Sulfur-doped crystals that contain selenium and their calculated substitution energy, change in volume per atom and distance to the site's neighbours

Using the unnamed code with PBE+D3(BJ), we computed the substitution energy, change in volume per atom and distance to the site's neighbours of 10 sulfur-doped crystals that contain selenium, and the table reports the results.

| crystal | crystal structure | defect | substitution energy (eV) | change in volume (%) | mean distance to neighbours (Å) |
|---|---|---|---|---|---|
| Sb2TeSe | P3m1 | S-doped, cell of 48 atoms | 0.0 | -0.43 | 2.73 |
| MnBi2Te2Se2 | Cm | S-doped, cell of 28 atoms | -0.1 | -0.60 | 2.75 |
| Ga4Te3Se | P3m1 | S-doped, cell of 32 atoms | -0.1 | -0.68 | 2.44 |
| In2TeSe | P1 | S-doped, cell of 32 atoms | -0.2 | -0.60 | 2.64 |
| InSe | R3m | S-doped, cell of 28 atoms | -0.2 | -0.71 | 2.55 |
| HfTaTeSe3 | Pm | S-doped, cell of 24 atoms | -0.5 | -0.55 | 2.49 |
| Hf3WSe8 | Pmm2 | S-doped, cell of 24 atoms | -0.6 | -0.68 | 2.53 |
| WMoSe4 | P-6m2 | S-doped, cell of 24 atoms | -0.6 | -0.71 | 2.41 |
| GaIn3TeSe3 | P3m1 | S-doped, cell of 32 atoms | -0.9 | -1.54 | 2.53 |
| Sc2TeSe | P3m1 | S-doped, cell of 36 atoms | -1.7 | -1.67 | 2.62 |

As a rule, though not without exceptions, the crystals with the larger changes in volume per atom also show the higher substitution energies. An example that departs from the trend is S-doped HfTaTeSe3. Its change in volume per atom of -0.55 % lies above the -0.68 % of S-doped Ga4Te3Se, yet its substitution energy is lower: -0.5 eV against -0.1 eV. The tendency likewise fails for S-doped Hf3WSe8 and S-doped InSe. At -0.68 %, the change in volume per atom of S-doped Hf3WSe8 is larger than the -0.71 % of S-doped InSe, while its substitution energy, at -0.6 eV, is lower than that of S-doped InSe (-0.2 eV).

All defects considered here are neutral. Their energies refer to atoms exchanged with the pure elements.